Below are the band gap and formation energy of 14 crystals that contain magnesium, all calculated in GPAW at the WC level.

```
crystal	band gap (eV)	formation energy (eV/atom)
SrMgF4 (P4/mmm)	5.81	-3.5645
MgZnO2 (R-3m)	2.59	-2.0751
MgZnO2 (R3m)	1.61	-2.0553
MgCdSeS (P3m1)	1.59	-0.9488
Ca2MgTe3 (P-3m1)	1.52	-1.3769
Mg3AsP (P3m1)	1.04	-0.6457
KMgBi (P4/nmm)	0.53	-0.5154
MgP4 (P2_1/c)	0.35	-0.3365
Ca2MgAsN (P4/mmm)	0.00	-1.0428
LaMg3 (Fm-3m)	0.00	-0.1267
MgSnN2 (P3m1)	0.00	-0.3206
MgZr2Ti (P4/mmm)	0.00	-0.0035
BaMgSi (P4/nmm)	0.00	-0.4293
Mg2ZnPd (Heusler)	0.00	-0.4089
```

- The formation energy is highest for MgZr2Ti, at -0.0035 eV/atom, and lowest for SrMgF4, at -3.5645 eV/atom.
- In most pairs of crystals, the one with the higher formation energy has the smaller band gap.
- MgP4 goes against this: its formation energy is higher than that of Ca2MgAsN (-0.3365 eV/atom against -1.0428 eV/atom), yet its band gap is larger (0.35 eV against 0.00 eV).